Table of bulk modulus and maximum zone-centre phonon frequency without LO shift for crystals that contain indium

The following 14 crystals that contain indium were calculated with PET-OMat-S+D3(BJ), using UPET 0.3.1. For each crystal the table shows the bulk modulus and maximum zone-centre phonon frequency without LO shift.

| crystal | bulk modulus (GPa) | max. phonon at Γ, no LO shift (cm⁻¹) |
|---|---|---|
| InSe (P6_3/mmc) | 28 | 221.30 |
| GaInTeSe (Cm) | 26 | 266.78 |
| Ga2In4As3P3 (Cm) | 62 | 331.94 |
| AlGaInN3 (C2/m) | 193 | 662.44 |
| AlGa2In2P5 (R3m) | 75 | 444.80 |
| In3BN4 (Cmc2_1) | 150 | 728.99 |
| Ga4InSbAs4 (R3m) | 59 | 260.95 |
| InSb3Te4Se2 (Pm) | 41 | 173.68 |
| AlIn4Sb2P3 (Cm) | 55 | 404.25 |
| AlGa4In2P7 (Imm2) | 77 | 448.23 |
| InTe (C2/m) | 32 | 179.51 |
| InS (R3m) | 29 | 287.39 |
| InS (P6_3/mmc) | 31 | 295.56 |
| InBiS3 (R3m) | 40 | 283.72 |

Crystals with a higher maximum zone-centre phonon frequency without LO shift mostly have a higher bulk modulus as well, though this is a tendency and not a strict rule. GaInTeSe and InSb3Te4Se2 go against this trend. GaInTeSe has the higher maximum zone-centre phonon frequency without LO shift of the two (266.78 cm⁻¹ against 173.68 cm⁻¹), yet its bulk modulus (26 GPa) is lower than that of InSb3Te4Se2 (41 GPa). The same kind of deviation appears when InS (P6_3/mmc) is compared with Ga4InSbAs4. The maximum zone-centre phonon frequency without LO shift is higher for InS (P6_3/mmc) than for Ga4InSbAs4, at 295.56 cm⁻¹ and 260.95 cm⁻¹ respectively, whereas the bulk modulus is lower for InS (P6_3/mmc) than for Ga4InSbAs4, at 31 GPa against 59 GPa.